## Table of volume per atom and effective hole mass for crystals that contain zinc

The table below lists the volume per atom and effective hole mass of 7 crystals that contain zinc, which we calculate with LDA in GPAW.

| crystal | volume per atom (Å³) | hole mass (mₑ) |
|---|---|---|
| MgZnO2 (R-3m) | 9.152 | 1.1 |
| CaZn3O4 (Pm-3m) | 10.286 | 0.8 |
| MgZn2O3 (Imm2) | 11.292 | 0.7 |
| Zn3CdO4 (Cm) | 12.177 | 0.2 |
| Zn3BeS4 (P3m1) | 17.364 | 0.5 |
| Zn6TeSe5 (R3) | 22.305 | 0.2 |
| ZnCd2Se3 (I-4m2) | 25.036 | 0.1 |

As a rule, where the volume per atom is larger, the effective hole mass is smaller. The tendency does not hold for Zn3BeS4 and Zn3CdO4. With 17.364 Å³ against 12.177 Å³, Zn3BeS4 has the larger volume per atom, yet its effective hole mass (0.5 mₑ) is larger than that of Zn3CdO4 (0.2 mₑ). At the top of the range for volume per atom stands ZnCd2Se3 with 25.036 Å³. At the bottom stands MgZnO2 with 9.152 Å³.